Results for films that contain antimony: ionisation energy, band gap and electron affinity

The following table presents the ionisation energy, band gap and electron affinity of 8 films that contain antimony, as calculated with r2SCAN+rVV10 using the unnamed code.

<table>
<tr><th>crystal</th><th>crystal structure</th><th>film</th><th>ionisation energy (eV)</th><th>band gap (eV)</th><th>electron affinity (eV)</th></tr>
<tr><td>BaSrCa2Sb2O(100)</td><td>I4mm</td><td>9.6 Å</td><td>2.6</td><td>0.414</td><td>2.204</td></tr>
<tr><td>Sr2Ca2BiSbO(100)</td><td>I4mm</td><td>9.5 Å</td><td>2.7</td><td>0.176</td><td>2.573</td></tr>
<tr><td>YPtSb(110)</td><td>half-Heusler</td><td>4.6 Å</td><td>3.5</td><td>0.184</td><td>3.315</td></tr>
<tr><td>Al4SbAsP2(11-20)</td><td>R3m</td><td>4.0 Å</td><td>5.9</td><td>2.253</td><td>3.650</td></tr>
<tr><td>Al4SbAs3(10-10)</td><td>–</td><td>14 Å, Sb at the surface</td><td>4.7</td><td>0.891</td><td>3.771</td></tr>
<tr><td>In6SbAs2P3(10-10)</td><td>P31m</td><td>12.8 Å</td><td>5.2</td><td>1.186</td><td>3.987</td></tr>
<tr><td>In3SbAsP(100)</td><td>Imm2</td><td>8.7 Å</td><td>4.9</td><td>0.907</td><td>3.998</td></tr>
<tr><td>CuSbS2(100)</td><td>Pnma</td><td>9.0 Å</td><td>5.1</td><td>0.383</td><td>4.756</td></tr>
</table>

Crystals with a larger electron affinity generally have a higher ionisation energy as well, although the relation is not strict. A counterexample is provided by In3SbAsP(100) and Al4SbAsP2(11-20). With an electron affinity of 3.998 eV, In3SbAsP(100) exceeds the 3.650 eV of Al4SbAsP2(11-20) in this respect, yet its ionisation energy is lower: 4.9 eV, as opposed to 5.9 eV for Al4SbAsP2(11-20). Among the crystals in the table, CuSbS2(100) has the largest electron affinity, at 4.756 eV, and BaSrCa2Sb2O(100) has the smallest electron affinity, at 2.204 eV.